For 11 crystals that contain yttrium, we calculated the effective hole mass and band gap with PBEsol, using SIESTA 5.4.2, and the results are collected in the table below. The calculations start from structures that had already been relaxed with r2SCAN. The mean atomic mass listed here is fixed by the formula and is therefore not an outcome of the calculations.

```
crystal            mean atomic mass (u)  hole mass (mₑ)  band gap (eV)
Y4InN5 (R-3m)                     54.05           0.446          0.627
YSc4InN6 (C2/m)                   38.97           0.452          0.701
YSc2Ga2N5 (R3m)                   38.83           0.485          0.374
YSc4In3N8 (Pm)                    45.33           0.535          0.883
Y3AlInN5 (Cm)                     47.86           0.556          1.144
YInN2 (I4_1/amd)                  57.94           0.624          1.191
YSc4GaN6 (Cm)                     35.21           0.656          0.355
LuYAl2O6 (P2_1/c)                 41.38           1.198          2.760
YTaO4 (P-4m2)                     55.64           1.334          2.264
LaYNb2O8 (P2)                     45.13           1.911          3.298
YScNb2O8 (P2)                     37.31           1.918          3.483
```

The effective hole mass and the band gap largely move together, so a larger effective hole mass mostly comes with a larger band gap. An exception is YSc4GaN6: its effective hole mass is larger than that of YSc4InN6 (0.656 mₑ against 0.452 mₑ), yet its band gap is smaller (0.355 eV against 0.701 eV). The mean band gap is 2.951 eV among the 4 crystals that contain oxygen and 0.754 eV among the rest. With PBEsol, calculated band gaps tend to fall below the measured values.